Each of the 14 crystals of space group P31m in the table has been treated with PET-OMat-S in UPET 0.3.1, and the elastic constant C44, elastic constant C12, volume per atom and elastic constant C13 given there are the results of these calculations.

| crystal | C44 (GPa) | C12 (GPa) | volume per atom (Å³) | C13 (GPa) |
|---|---|---|---|---|
| ZnCd5SeS5 | 16.7 | 43 | 25.68 | 36 |
| Al6AsN5 | 88.2 | 110 | 12.18 | 77 |
| Al6AsP2N3 | 50.8 | 56 | 15.56 | 67 |
| Nb5Mn5Si6 | 75.7 | 115 | 14.49 | 86 |
| ScIn5N6 | 51.8 | 91 | 15.85 | 80 |
| AlIn5N6 | 56.1 | 97 | 15.02 | 76 |
| Mg6Te5Se | 11.4 | 31 | 33.14 | 25 |
| Cd5HgSeS5 | 14.4 | 43 | 26.91 | 35 |
| Si5Sn | 41.3 | 46 | 22.63 | 32 |
| Ga6AsN5 | 72.9 | 86 | 13.33 | 62 |
| Mg3Zn3TeSe3S2 | 16.7 | 39 | 25.01 | 32 |
| In6AsN5 | 37.7 | 74 | 17.84 | 62 |
| Y3AlIn2N6 | 51.6 | 92 | 16.14 | 94 |
| TaSi5C6 | 116.6 | 109 | 11.08 | 98 |

No crystal in the table exceeds Mg6Te5Se in volume per atom (33.14 Å³), and none falls below TaSi5C6 (11.08 Å³). Where the elastic constant C44 is higher, the volume per atom is usually smaller. A comparison of Nb5Mn5Si6 with Ga6AsN5 runs the other way. With 75.7 GPa against 72.9 GPa, the elastic constant C44 of Nb5Mn5Si6 is higher, while its volume per atom, 14.49 Å³ against 13.33 Å³, is larger. In the series Al6AsN5 12.18 Å³, Ga6AsN5 13.33 Å³, In6AsN5 17.84 Å³, one element is replaced at each step by the next member down its group, and the volume per atom rises each time. Taken together, the 4 crystals that contain selenium reach a mean volume per atom of 27.69 Å³. For the remaining crystals the mean is 15.41 Å³.